**Band gap and lattice parameter a of crystals of space group P-43m that contain arsenic**

This page collects band gap and lattice parameter a for 10 crystals of space group P-43m that contain arsenic. All values come from WC calculations in SIESTA 5.4.2.

| crystal | band gap (eV) | a (Å) |
|---|---|---|
| Al3InAs4 | 1.314 | 5.8089 |
| Al4As3P | 1.276 | 5.6562 |
| GaAl3As4 | 1.082 | 5.7134 |
| Ga4As3P | 0.633 | 5.6508 |
| Si3As4 | 0.400 | 5.3343 |
| In4Sb3As | 0.000 | 6.4502 |
| Mg3As2P4 | 0.000 | 5.8864 |
| In4SbAs3 | 0.000 | 6.2358 |
| Mg3SbAsP4 | 0.000 | 6.0190 |
| GaIn3As4 | 0.000 | 6.0218 |

A mean band gap of 1.224 eV holds for the 3 crystals that contain aluminium, against 0.148 eV for the remaining ones. Most crystals that have a larger band gap show a smaller lattice parameter a. The tendency does not hold for Al3InAs4 and Si3As4. With 1.314 eV against 0.400 eV, Al3InAs4 has the larger band gap, yet its lattice parameter a (5.8089 Å) is larger than that of Si3As4 (5.3343 Å).